Listed here are 13 crystals of three elements together with their volume per atom, minimum direct gap, density and formation energy. The values were computed with HSE06 in VASP 6.6.1.

| crystal | volume per atom (Å³) | minimum direct gap (eV) | density (g/cm³) | formation energy (eV/atom) |
|---|---|---|---|---|
| SiPbO3 (cubic perovskite) | 10.14 | 4.28 | 9.3 | -1.83 |
| HfZnN2 (I4_1/amd) | 11.26 | 2.89 | 10.0 | -1.08 |
| AlBiO3 (Cm) | 11.94 | 3.85 | 7.9 | -2.14 |
| ZrZnO3 (I4/mcm) | 12.38 | 2.09 | 5.5 | -2.35 |
| Zn2PbO4 (Cmmm) | 12.59 | 1.60 | 7.6 | -1.20 |
| CaAg2S2 (P-3m1) | 20.90 | 1.87 | 5.1 | -0.99 |
| MgZnS2 (P3m1) | 21.30 | 3.64 | 3.0 | -1.23 |
| ScAuS2 (R-3m) | 23.00 | 3.12 | 5.5 | -1.38 |
| Ca2AuAs (Heusler) | 23.98 | 0.33 | 6.1 | -1.00 |
| Al2TeSe2 (P1) | 27.81 | 3.01 | 4.1 | -0.84 |
| Ga3Sb2As5 (Imm2) | 27.92 | 1.75 | 4.9 | -0.22 |
| CsNa2Sb (Heusler) | 32.83 | 1.33 | 3.8 | -0.43 |
| Ge2Bi2Te5 (Cm) | 32.99 | 0.60 | 6.7 | -0.11 |

- Among these crystals the minimum direct gap is largest for SiPbO3 (4.28 eV) and smallest for Ca2AuAs (0.33 eV).
- As a tendency, the crystals whose minimum direct gap is larger show a lower formation energy.
- One departure from this concerns MgZnS2 and ZrZnO3. Although the minimum direct gap of MgZnS2 is larger, at 3.64 eV against 2.09 eV, its formation energy is higher, at -1.23 eV/atom against -2.35 eV/atom.
- Al2TeSe2 and Zn2PbO4 form a further pair that does not follow the tendency. For Al2TeSe2 the minimum direct gap is 3.01 eV and for Zn2PbO4 it is 1.60 eV, so the minimum direct gap of Al2TeSe2 is larger. The formation energy of Al2TeSe2, -0.84 eV/atom, is still higher than that of Zn2PbO4, -1.20 eV/atom.